**Crystals that contain silicon: Fermi velocity, density of states near the Fermi level and density**

For 12 crystals that contain silicon, we collect here the Fermi velocity, density of states near the Fermi level and density as obtained from vdW-DF-C09 calculations carried out in SIESTA. The column for mean atomic mass is derived from the chemical formula rather than from the calculations.

| crystal | structure | mean Fermi velocity (×10⁵ m/s) | DOS within 0.2 eV of the Fermi level (states/eV per atom) | mean atomic mass (u) | density (g/cm³) |
|---|---|---|---|---|---|
| CaSi2 | R-3m | 4.160 | 0.23 | 32.1 | 2.409 |
| PtSi2 | fluorite | 6.783 | 0.31 | 83.8 | 8.484 |
| Cd2Si | antifluorite | 9.618 | 0.23 | 84.3 | 6.421 |
| SiPbSb2 | R3m | 5.212 | 0.31 | 119.7 | 5.736 |
| BaSi2 | CdI2 type | 5.851 | 0.33 | 64.5 | 4.268 |
| Fe3Si | Cu3Au type | 2.192 | 0.87 | 48.9 | 7.311 |
| NiSi2 | fluorite | 6.917 | 0.29 | 38.3 | 4.774 |
| TiSi | NiAs type | 4.912 | 0.57 | 38.0 | 4.264 |
| BaSi2 | P6/mmm | 5.416 | 0.61 | 64.5 | 4.308 |
| CaSi2 | fluorite | 5.987 | 0.42 | 32.1 | 2.251 |
| SiPbAs2 | R3m | 3.739 | 0.15 | 96.3 | 5.524 |
| Pt2Si | I4/mmm | 10.839 | 0.24 | 139.4 | 14.854 |

Crystals with a higher density tend to have a higher mean atomic mass as well. Not every pair follows this pattern. Although PtSi2 has a higher density than SiPbSb2, 8.484 g/cm³ versus 5.736 g/cm³, its mean atomic mass of 83.8 u is lower than that of SiPbSb2, which is 119.7 u. The atoms of SiPbSb2 take up more room than those of PtSi2, at 34.653 Å³ against 16.392 Å³ per atom. Because density is mean atomic mass over volume per atom, this is why SiPbSb2 is less dense even though its atoms are heavier. A second exception concerns Fe3Si and SiPbAs2. Although Fe3Si has the higher density (7.311 g/cm³ against 5.524 g/cm³), its mean atomic mass is lower than that of SiPbAs2 (48.9 u against 96.3 u). Comparing SiPbAs2 with Fe3Si, the heavier atoms of SiPbAs2 would by themselves raise its density. Its volume per atom of 28.945 Å³, however, exceeds the 11.108 Å³ of Fe3Si, and since density is the ratio of mass to volume, SiPbAs2 ends up the less dense. Among these crystals, Pt2Si has the highest density, at 14.854 g/cm³, while CaSi2 (fluorite) has the lowest, at 2.251 g/cm³.